# Table of crystals that contain titanium with their computed volume per atom, formation energy and density

For 15 crystals that contain titanium we calculated the volume per atom, formation energy and density with r2SCAN in the unnamed plane-wave code, and the table collects the results. The column with the mean atomic mass needs no calculation at all. You can read it off the formula.

| crystal | structure | volume per atom (Å³) | formation energy (eV/atom) | density (g/cm³) | mean atomic mass (u) |
|---|---|---|---|---|---|
| BaNaTi2O6 | P4/mmm | 12.2 | -2.9003 | 4.803 | 35 |
| TiWO5 | Amm2 | 12.9 | -2.6242 | 5.729 | 45 |
| TiSnO3 | cubic perovskite | 12.0 | -2.3492 | 5.936 | 43 |
| TiSnPb2O6 | P4/mmm | 12.9 | -2.0313 | 8.730 | 68 |
| ZrTi7N4 | Amm2 | 12.8 | -1.4283 | 5.229 | 40 |
| ZrHfTi2Si4 | P-1 | 16.1 | -0.8339 | 6.162 | 60 |
| Ti3Co2Si3 | Cmcm | 13.4 | -0.7466 | 5.348 | 43 |
| Ti6GaSiB | P-6 | 14.9 | -0.6002 | 4.895 | 44 |
| TiWBC | R3m | 10.6 | -0.5198 | 9.940 | 64 |
| Ti3MoSi4 | Pmmm | 14.4 | -0.4242 | 5.086 | 44 |
| ZrTiMo2Si4 | Pmm2 | 15.7 | -0.3235 | 5.866 | 55 |
| Ti2AlCu | I4/mmm | 15.0 | -0.2613 | 5.157 | 47 |
| TiGa2Ag | P-6m2 | 16.4 | -0.1958 | 7.493 | 74 |
| TiCuMo | P4/nmm | 14.5 | -0.1705 | 7.927 | 69 |
| TiNbCo6 | P-6m2 | 11.4 | -0.0345 | 8.977 | 62 |

If you scan the density column, the top value belongs to TiWBC with 9.940 g/cm³ and the bottom value to BaNaTi2O6 with 4.803 g/cm³. Roughly speaking, the crystals that have the higher mean atomic mass are also the ones with the higher density, though there are exceptions. Ti2AlCu and TiSnO3 go against the trend. Ti2AlCu has the higher mean atomic mass of the two (47 u versus 43 u), but its density of 5.157 g/cm³ is lower than the 5.936 g/cm³ we get for TiSnO3. The volume per atom of Ti2AlCu is 15.0 Å³, against 12.0 Å³ for TiSnO3. That is why Ti2AlCu is less dense even though its atoms are heavier, since density is mean atomic mass divided by volume per atom. The 5 crystals that contain silicon have a mean density of 5.471 g/cm³. For the rest, the mean is 6.992 g/cm³.